We ran r2SCAN calculations in GPAW 26.7.0 for 14 crystals of space group I4/mcm that contain tellurium. The table gives the resulting lattice parameter c, band gap and mean nearest-neighbour distance for each of them.

<table>
<tr><th>crystal</th><th>c (Å)</th><th>band gap (eV)</th><th>mean nearest-neighbour distance (Å)</th></tr>
<tr><td>CdPbTe2</td><td>7.45</td><td>0.460</td><td>3.022</td></tr>
<tr><td>RbInTe2</td><td>7.44</td><td>1.483</td><td>3.053</td></tr>
<tr><td>KInTe2</td><td>7.37</td><td>1.359</td><td>3.042</td></tr>
<tr><td>InTlTe2</td><td>7.26</td><td>0.868</td><td>3.027</td></tr>
<tr><td>NaInTe2</td><td>7.23</td><td>1.021</td><td>3.005</td></tr>
<tr><td>LiInTe2</td><td>7.15</td><td>0.873</td><td>2.981</td></tr>
<tr><td>GaTlTe2</td><td>6.86</td><td>0.823</td><td>2.846</td></tr>
<tr><td>AlTlTe2</td><td>6.84</td><td>0.911</td><td>2.840</td></tr>
<tr><td>NaGaTe2</td><td>6.84</td><td>0.564</td><td>2.840</td></tr>
<tr><td>GaHgTe2</td><td>6.81</td><td>0.000</td><td>2.838</td></tr>
<tr><td>LiGaTe2</td><td>6.75</td><td>0.342</td><td>2.824</td></tr>
<tr><td>AlGaTe2</td><td>6.71</td><td>0.570</td><td>2.817</td></tr>
<tr><td>GaAgTe2</td><td>6.62</td><td>0.000</td><td>2.806</td></tr>
<tr><td>GaCuTe2</td><td>6.58</td><td>0.000</td><td>2.794</td></tr>
</table>

At the top of the range, the lattice parameter c of CdPbTe2 is largest, at 7.45 Å. At the bottom sits GaCuTe2, with 6.58 Å. Crystals with a larger lattice parameter c mostly have a larger mean nearest-neighbour distance as well, though the trend is not strict. An exception to this trend shows up with CdPbTe2 and KInTe2. Although CdPbTe2 has the larger lattice parameter c of the two (7.45 Å against 7.37 Å), its mean nearest-neighbour distance is smaller, at 3.022 Å against 3.042 Å. Of all the crystals, 7 contain gallium. Their mean lattice parameter c is 6.74 Å, against 7.25 Å for the remaining ones.